A table of density of states near the Fermi level, work function and maximum atomic spin moment for films with (100) faces

For this part of the report we calculated the density of states near the Fermi level, work function and maximum atomic spin moment of 12 films with (100) faces using LDA in SIESTA, and the results are collected in the table. The structures we used were relaxed beforehand with a different method, PBEsol.

\begin{tabular}{lrrrrr}
\hline
crystal & crystal structure & film & DOS within 0.2 eV of the Fermi level (states/eV per atom) & work function (eV) & max. spin moment of an atom (μB) \\
\hline
Mn2Sb(100) & P4/nmm & 9.7 Å & 1.1 & 4.25 & 3.8 \\
Li4VMnO4F2(100) & – & 9 Å, Mn at the surface & 0.3 & 4.36 & 3.3 \\
CaMnFeAs2(100) & I-4m2 & 3.8 Å & 0.7 & 4.45 & 3.1 \\
Fe2Co(100) & Fmmm & 4.2 Å & 1.5 & 3.82 & 3.0 \\
Mn2Ga5(100) & P4/mbm & 13.0 Å & 0.5 & 4.30 & 2.7 \\
Ba2CoAg2Se2O2(100) & I4/mmm & 4.0 Å & 0.5 & 2.71 & 2.3 \\
CoPd(100) & Pmmn & 6.6 Å & 1.2 & 4.55 & 2.0 \\
Co2Sb(100) & P4/nmm & 5.6 Å & 1.3 & 4.57 & 1.4 \\
NiPd(100) & C2/m & 12.8 Å & 1.7 & 5.34 & 0.8 \\
Ni5Pd2(100) & C2/m & 8.0 Å & 1.8 & 4.75 & 0.8 \\
VAl3(100) & I4/mmm & 7.5 Å & 0.7 & 4.37 & 0.7 \\
LiNiO2(100) & C2/m & 7.1 Å & 0.6 & 6.66 & 0.6 \\
\hline
\end{tabular}

When we compare the work function with the maximum atomic spin moment, we see that a larger work function usually comes with a smaller maximum atomic spin moment. One case that goes against this is Li4VMnO4F2(100) compared with Ba2CoAg2Se2O2(100). With a work function of 4.36 eV against 2.71 eV, Li4VMnO4F2(100) has the larger work function, but its maximum atomic spin moment of 3.3 μB is larger than the 2.3 μB of Ba2CoAg2Se2O2(100). Likewise, for Co2Sb(100) and VAl3(100) the work function is larger for Co2Sb(100) (4.57 eV against 4.37 eV), but the maximum atomic spin moment does not go along with it: 1.4 μB for Co2Sb(100) is larger than 0.7 μB for VAl3(100). Mn2Sb(100) comes out with the largest maximum atomic spin moment in the table, 3.8 μB, while LiNiO2(100) has the smallest, 0.6 μB.